# Crystals of space group P-6m2: density of states at the Fermi level, volume per atom and density

Calculations with rVV10 in VASP give the density of states at the Fermi level, volume per atom and density of the 7 crystals of space group P-6m2 listed in the table below.

| crystal | DOS at the Fermi level (states/eV per atom) | volume per atom (Å³) | density (g/cm³) |
|---|---|---|---|
| TaMoTe4 | 0.659 | 27.58 | 7.902 |
| ReMoSe4 | 0.559 | 21.46 | 7.711 |
| NbMoTe4 | 0.649 | 27.39 | 7.064 |
| RuBN2 | 0.261 | 12.20 | 4.759 |
| CoBN2 | 0.390 | 11.24 | 3.610 |
| NiBN2 | 0.401 | 11.59 | 3.492 |
| CrBN2 | 0.479 | 13.05 | 2.888 |

As a broad tendency, the crystals with the larger volume per atom are also those with the higher density, but the tendency admits exceptions. The tendency does not hold for CrBN2 and CoBN2. Here the crystal with the larger volume per atom, CrBN2 (13.05 Å³ against 11.24 Å³), has the lower density: 2.888 g/cm³ against 3.610 g/cm³. It is useful to keep in mind that the density equals the mean atomic mass divided by the volume per atom. Taking the mass in u and the volume in Å³, one multiplies by 1.6605 to express the density in g/cm³. Averaged over the 3 crystals that contain molybdenum, the density comes to 7.559 g/cm³, compared with 3.687 g/cm³ for the rest. The highest density in the table belongs to TaMoTe4 (7.902 g/cm³), the lowest to CrBN2 (2.888 g/cm³).